The maximum atomic spin moment and transverse speed of sound of 9 crystals of three elements were calculated with LDA in the unnamed code and are listed below. The column of mean atomic mass is derived from the formula alone.

<table>
<tr><th>crystal</th><th>structure</th><th>max. spin moment of an atom (μB)</th><th>mean atomic mass (u)</th><th>transverse speed of sound (km/s)</th></tr>
<tr><td>Mn4Co3Pt</td><td>P4/mmm</td><td>3.1</td><td>73.95</td><td>2.83</td></tr>
<tr><td>CoNiPt4</td><td>P4/mmm</td><td>1.9</td><td>149.66</td><td>2.41</td></tr>
<tr><td>NaCrO2</td><td>C2/m</td><td>2.2</td><td>26.75</td><td>4.35</td></tr>
<tr><td>CrAuO2</td><td>C2/m</td><td>2.1</td><td>70.24</td><td>2.35</td></tr>
<tr><td>LaFeO3</td><td>cubic perovskite</td><td>2.1</td><td>48.55</td><td>3.62</td></tr>
<tr><td>LiCrO2</td><td>C2/m</td><td>2.1</td><td>22.73</td><td>4.36</td></tr>
<tr><td>MnCo2Sb</td><td>Heusler</td><td>3.2</td><td>73.64</td><td>2.09</td></tr>
<tr><td>CoNiPt4</td><td>P4/nmm</td><td>1.9</td><td>149.66</td><td>2.36</td></tr>
<tr><td>MnZn3S4</td><td>Pm-3m</td><td>3.7</td><td>47.41</td><td>3.18</td></tr>
</table>

The transverse speed of sound is highest for LiCrO2 (4.36 km/s) and lowest for MnCo2Sb (2.09 km/s). The transverse speed of sound tends to be lower where the mean atomic mass is higher.

CoNiPt4 (P4/mmm) and MnCo2Sb go against this. CoNiPt4 (P4/mmm) has the higher mean atomic mass (149.66 u against 73.64 u), yet its transverse speed of sound is higher: 2.41 km/s against 2.09 km/s. Average transverse speed of sound of the 4 crystals that contain cobalt: 2.42 km/s. Of the others: 3.57 km/s.